This table holds calculated maximum atomic spin moment and density of states near the Fermi level for 8 point defects in crystals that contain iron. The method was optB88-vdW, and the program was SIESTA. Relaxation of the structures preceded these runs and used PBEsol.

```
crystal    crystal structure                                        defect  max. spin moment of an atom (μB)  DOS within 0.4 eV of the Fermi level (states/eV per atom)
MnFe2NiB2               Fmm2                    Cu-doped, cell of 36 atoms                              2.08                                                       0.75
Fe2Co3Ni3              P-4m2                                      8.33% Li                              2.62                                                       0.90
FeNi3             Cu3Au type                    Hf-doped, cell of 32 atoms                              2.77                                                       0.90
Fe3N                  P6_322              C interstitial, cell of 25 atoms                              2.01                                                       0.92
Fe2P                   P-62m     P vacancy (site 2 of 2), cell of 26 atoms                              2.23                                                       0.92
Fe3C                    Pnma                                         25% B                              1.97                                                       0.96
Fe5Ni3                  C222  5% Zn, +2% biaxial strain in the (001) plane                              2.57                                                       1.00
Fe3Co2Ni              P4/mmm           Co-on-Ni antisite, cell of 24 atoms                              2.74                                                       1.01
```

In this set, the maximum atomic spin moment does not follow the density of states near the Fermi level. The maximum atomic spin moment spans from 1.97 μB for Fe3C with 25% B to 2.77 μB for Hf-doped FeNi3.